# Results for sheets that contain gallium: band gap and energy above the bulk

Using Quantum ESPRESSO 7.5 at the PBE+D3(BJ) level, I obtained the band gap and energy above the bulk of 19 sheets that contain gallium, as listed below.

| crystal | form | band gap (eV) | energy above the bulk (J/m²) |
|---|---|---|---|
| GaAuS2 | 4 layers | 0.00 | 0.505 |
| GaIn2Se2S | single layer | 1.66 | 0.297 |
| GaSbTeSe2 | 3 layers | 0.00 | 0.518 |
| Ga2SbAs | 3 layers | 0.00 | 0.758 |
| Ga3InSe4 | 2 layers | 1.26 | 0.312 |
| GaTlS2 | single layer | 1.13 | 0.352 |
| LaGaTe3 | single layer | 0.00 | 0.467 |
| GaInS2 | 4 layers | 0.81 | 0.321 |
| GaAsP2 | 2 layers | 0.00 | 1.015 |
| GaIn5Te2Se4 | single layer | 1.08 | 0.321 |
| GaTlGe2Te2 | single layer | 0.00 | 0.360 |
| GaCuI4 | 3 layers | 0.00 | 0.277 |
| GaSb2AsP2 | 2 layers | 0.00 | 0.517 |
| GaTlTeSe | 4 layers | 0.00 | 0.376 |
| GaIn3Se3S | 2 layers | 1.15 | 0.315 |
| GaBiCS | 2 layers | 0.25 | 0.382 |
| GaGeTe | 2 layers | 0.53 | 0.313 |
| GaTeCl | 2 layers | 2.21 | 0.268 |
| Ga3P3H2 | single layer | 1.39 | 0.345 |

The energy above the bulk and the band gap tend to move in opposite directions: where the energy above the bulk is higher, the band gap is mostly smaller. The tendency does not hold for GaTlS2 and GaCuI4: although the energy above the bulk of GaTlS2 (0.352 J/m²) is higher than that of GaCuI4 (0.277 J/m²), the band gap of GaTlS2 (1.13 eV) is larger than that of GaCuI4 (0.00 eV). In this table GaAsP2 has the highest energy above the bulk, 1.015 J/m², and GaTeCl the lowest, 0.268 J/m².